**Calculated transverse speed of sound, Poisson's ratio and Young's modulus of crystals of space group Fdd2**

UPET 0.3.1 calculations with PET-OMat-S supplied the transverse speed of sound, Poisson's ratio and Young's modulus of the 11 crystals of space group Fdd2 tabulated below.

| crystal | transverse speed of sound (km/s) | Poisson's ratio | Young's modulus (GPa) |
|---|---|---|---|
| WSiGe | 2.647 | 0.3207 | 200.5 |
| Sr3As2 | 1.827 | 0.3102 | 31.9 |
| In2O3 | 2.721 | 0.3085 | 139.6 |
| Au2O3 | 1.904 | 0.2939 | 99.5 |
| MoSiGe | 3.402 | 0.2818 | 222.4 |
| Nb3AsP2 | 3.783 | 0.2645 | 248.7 |
| Al2O3 | 5.360 | 0.2545 | 283.7 |
| ZrHfN2 | 3.698 | 0.2508 | 354.2 |
| TaNbN2 | 4.404 | 0.2283 | 541.2 |
| TiAlAs | 3.749 | 0.2262 | 178.6 |
| NbVN2 | 5.530 | 0.2224 | 536.8 |

Crystals with a higher Young's modulus tend to have a higher transverse speed of sound as well. Against the trend, MoSiGe combines a higher Young's modulus than TiAlAs (222.4 GPa versus 178.6 GPa) with a lower transverse speed of sound (3.402 km/s versus 3.749 km/s). Also at odds with the tendency is ZrHfN2 relative to Nb3AsP2. Its Young's modulus (354.2 GPa) is higher than that of Nb3AsP2 (248.7 GPa), and still its transverse speed of sound (3.698 km/s) is lower than the value for Nb3AsP2 (3.783 km/s). The 3 crystals that contain nitrogen have a mean Young's modulus of 477.4 GPa. The others average 175.6 GPa.